The work function and density of states near the Fermi level of films with (010) faces

This table collects the work function and density of states near the Fermi level of 11 films with (010) faces. Each value was calculated in GPAW 26.7.0 with PBE.

| crystal | crystal structure | film | work function (eV) | DOS within 0.2 eV of the Fermi level (states/eV per atom) |
|---|---|---|---|---|
| WP2(010) | Cmc2_1 | 22.4 Å | 4.905 | 0.3 |
| AuPtSn8(010) | – | 12 Å, Sn at the surface | 4.029 | 0.5 |
| TiTaSi4(010) | P2_1/m | 3.6 Å | 4.384 | 0.6 |
| CaZrGa2Pb2(010) | Amm2 | 6.5 Å | 3.906 | 0.6 |
| Hf3W3Se2O10(010) | – | 10 Å, Se at the surface | 3.992 | 0.7 |
| TiNbO4(010) | Cmmm | 6.8 Å | 4.170 | 0.7 |
| PdWSi(010) | Pnma | 5.5 Å | 4.592 | 0.7 |
| TiAlAs(010) | Fdd2 | 4.4 Å | 3.929 | 0.8 |
| LiZrNbCu(010) | Pmm2 | 19.5 Å | 3.914 | 0.9 |
| FeCoB(010) | Pbcm | 7.5 Å | 3.851 | 0.9 |
| BaScSiGe(010) | Amm2 | 6.4 Å | 3.082 | 1.1 |

The table shows a tendency for the work function to be smaller in crystals whose density of states near the Fermi level is higher. One counterexample is PdWSi(010), whose density of states near the Fermi level of 0.7 states/eV per atom is higher than that of AuPtSn8(010) (0.5 states/eV per atom). Its work function of 4.592 eV is nevertheless larger than the 4.029 eV found for AuPtSn8(010). Among these crystals, WP2(010) has the largest work function, at 4.905 eV, and BaScSiGe(010) the smallest, at 3.082 eV. Of the crystals in the table, 3 contain tungsten. Their mean work function is 4.496 eV, against 3.908 eV for the others.